Computed density of states near the Fermi level and Fermi velocity of crystals of two elements

The values of density of states near the Fermi level and Fermi velocity below were calculated, not measured. They cover 7 crystals of two elements and were obtained with LDA in Elk 10.4.9. These calculations start from structures already relaxed with PBEsol. The mean atomic mass is not a result of the calculations. It follows from the formula.

| crystal | structure | mean atomic mass (u) | DOS within 0.2 eV of the Fermi level (states/eV per atom) | mean Fermi velocity (×10⁵ m/s) |
|---|---|---|---|---|
| YB2 | P6/mmm | 36.84 | 0.33 | 5.9 |
| ZrS | rock salt | 61.64 | 0.62 | 8.3 |
| BaSi2 | CdI2 type | 64.50 | 0.37 | 5.9 |
| InP | rock salt | 72.90 | 0.54 | 7.5 |
| AlSb | R-3m | 74.37 | 0.53 | 13.3 |
| GaSb | R-3m | 95.74 | 0.51 | 12.6 |
| InSb | R-3m | 118.29 | 0.57 | 11.8 |

Sorting by the Fermi velocity roughly sorts the crystals by the mean atomic mass as well, in the same direction. The tendency does not hold for AlSb and InSb. AlSb has a higher Fermi velocity (13.3 ×10⁵ m/s vs. 11.8 ×10⁵ m/s). Its mean atomic mass is nonetheless lower (74.37 u vs. 118.29 u). Averaged over the 3 crystals that contain antimony, the Fermi velocity is 12.6 ×10⁵ m/s. The remaining crystals give 6.9 ×10⁵ m/s.